In this table, 8 crystals that contain vanadium appear with their maximum atomic spin moment, degree of spin polarisation near the Fermi level and density of states near the Fermi level. None of the numbers were measured. All were calculated with r2SCAN in the unnamed plane-wave code. The geometries come from an earlier relaxation with PBE.

```
crystal    structure  max. spin moment of an atom (μB)  degree of spin polarisation (%)  DOS within 0.2 eV of the Fermi level (states/eV per atom)
VCrO3            R3c                              2.28                              100                                                      0.276
Zr2VCoH6        Amm2                              0.98                               29                                                      0.295
VFeB2           Amm2                              2.04                                3                                                      0.452
VO2           rutile                              0.90                              100                                                      0.460
VO2         P4_2/mnm                              0.90                              100                                                      0.460
VTeO            Cmmm                              1.56                               58                                                      0.515
TiVO4          I-4m2                              0.86                              100                                                      0.546
Sc2V2SiGe       P4mm                              0.22                               27                                                      0.565
```

Of all entries, Sc2V2SiGe has the highest density of states near the Fermi level (0.565 states/eV per atom) and VCrO3 the lowest (0.276 states/eV per atom). On the whole, density of states near the Fermi level and maximum atomic spin moment move in opposite directions: where the density of states near the Fermi level is higher, the maximum atomic spin moment tends to be smaller. For VTeO and VO2 (rutile) the tendency is reversed: density of states near the Fermi level 0.515 states/eV per atom against 0.460 states/eV per atom, maximum atomic spin moment 1.56 μB against 0.90 μB, so VTeO has the higher density of states near the Fermi level but the larger maximum atomic spin moment. Similar density of states near the Fermi level (0.452 states/eV per atom for VFeB2, 0.460 states/eV per atom for VO2 (P4_2/mnm)) goes here with a clearly different maximum atomic spin moment (2.04 μB and 0.90 μB).